**Calculated band gap and net spin moment per atom of crystals of space group Pmn2_1**

Given: the band gap and net spin moment per atom of 9 crystals of space group Pmn2_1, as calculated with r2SCAN in VASP. Only the mean atomic mass is taken from the formula. The calculations do not supply it.

| crystal | mean atomic mass (u) | band gap (eV) | net moment per atom (μB) |
|---|---|---|---|
| FeOF | 30.3 | 1.76 | 0.000 |
| VWO5 | 45.0 | 0.19 | 0.143 |
| NbIr2MoSi2 | 104.9 | 0.00 | 0.146 |
| TaIr2MoSi2 | 119.6 | 0.00 | 0.150 |
| VWO4 | 49.8 | 0.00 | 0.361 |
| MnCu2GeS4 | 47.9 | 0.78 | 0.625 |
| CrHO2 | 21.3 | 2.02 | 0.750 |
| MnHO2 | 22.0 | 0.28 | 1.000 |
| Fe4Co2SiGe | 55.2 | 0.00 | 1.395 |

Sorting by net spin moment per atom does not sort the crystals by mean atomic mass in any clear way. The largest net spin moment per atom belongs to Fe4Co2SiGe, at 1.395 μB, and the smallest net spin moment per atom to FeOF, at 0.000 μB. Calculations of this kind do not show whether all of these crystals can be made, and some exist only on paper.